# Calculated distance to the site's neighbours and change in volume per atom for zinc-doped crystals

This section looks at 13 zinc-doped crystals. For each of them, the distance to the site's neighbours and change in volume per atom were calculated with MACE-MPA-0, using MACE 0.3.16.

```
crystal	crystal structure	defect	mean distance to neighbours (Å)	change in volume (%)
Ga3AlN4	Cm	Zn-doped, cell of 32 atoms	2.0226	0.33
InAgSe2	R-3m	Zn-doped, cell of 28 atoms	2.7260	-1.64
Li2TaNbO6	R3	Zn-doped, cell of 40 atoms	2.1703	0.81
Al4Ga2As3P3	P3m1	Zn-doped, cell of 48 atoms	2.4228	0.32
MoN	P6_3/mmc	Zn-doped, cell of 32 atoms	2.2367	0.46
HfTi3Si8	Amm2	Zn-doped, cell of 36 atoms	2.7962	0.07
GaB4P2N3	R3m	Zn-doped, cell of 40 atoms	1.9526	0.54
AlBN2	R3m	Zn-doped, cell of 28 atoms	1.9269	1.34
Co3Cu3Se2S4	P3m1	Zn-doped, cell of 36 atoms	2.4287	0.92
In2Ag2Se3S	C2	Zn-doped, cell of 32 atoms	2.4668	-1.57
Ge	P6_3/mmc	Zn-doped, cell of 32 atoms	2.4396	-0.20
Al3Ga2P4N	Cm	Zn-doped, cell of 30 atoms	2.3497	0.16
Ag4Br3Cl	Pm-3m	Zn-doped, cell of 32 atoms	2.6913	0.02
```

The change in volume per atom ranges from -1.64 % for Zn-doped InAgSe2 up to 1.34 % for Zn-doped AlBN2. The change in volume per atom and the distance to the site's neighbours tend to move in opposite directions, so a larger change in volume per atom usually comes with a smaller distance to the site's neighbours. Zn-doped Co3Cu3Se2S4 departs from this tendency: its change in volume per atom is larger than that of Zn-doped Ga3AlN4 (0.92 % against 0.33 %), yet its distance to the site's neighbours is larger (2.4287 Å against 2.0226 Å). A further exception is Zn-doped HfTi3Si8. Its change in volume per atom is larger than that of Zn-doped In2Ag2Se3S (0.07 % compared with -1.57 %), yet its distance to the site's neighbours (2.7962 Å) is larger than that of Zn-doped In2Ag2Se3S (2.4668 Å). Taking only the 3 crystals that contain silver, the mean change in volume per atom comes out as -1.06 %, compared with 0.48 % for the remaining ones.